# Sheets that contain sulfur: mean nearest-neighbour distance, electron affinity, ionisation energy and density of states near the Fermi level

For 6 sheets that contain sulfur, the table gives the mean nearest-neighbour distance, electron affinity, ionisation energy and density of states near the Fermi level, as calculated with PBE in CP2K.

| crystal | mean nearest-neighbour distance (Å) | electron affinity (eV) | ionisation energy (eV) | DOS within 0.2 eV of the Fermi level (states/eV per atom) |
|---|---|---|---|---|
| Hf2TeSeS2 | 2.627 | 5.0 | 5.66 | 0.134 |
| Ti3Se5S | 2.499 | 5.6 | 6.21 | 0.241 |
| TiSnS4 | 2.490 | 6.5 | 6.59 | 0.138 |
| TiSeS | 2.489 | 5.7 | 6.05 | 0.227 |
| MoSnS4 | 2.463 | 5.8 | 5.93 | 0.397 |
| VS2 | 2.371 | 6.0 | 6.06 | 0.505 |

The density of states near the Fermi level tends to be lower where the mean nearest-neighbour distance is larger. An exception: the mean nearest-neighbour distance of Ti3Se5S is larger than that of TiSnS4 (2.499 Å against 2.490 Å), but its density of states near the Fermi level is higher (0.241 states/eV per atom against 0.138 states/eV per atom). Mean density of states near the Fermi level: 0.201 states/eV per atom for the 3 crystals that contain selenium, 0.347 states/eV per atom for the rest.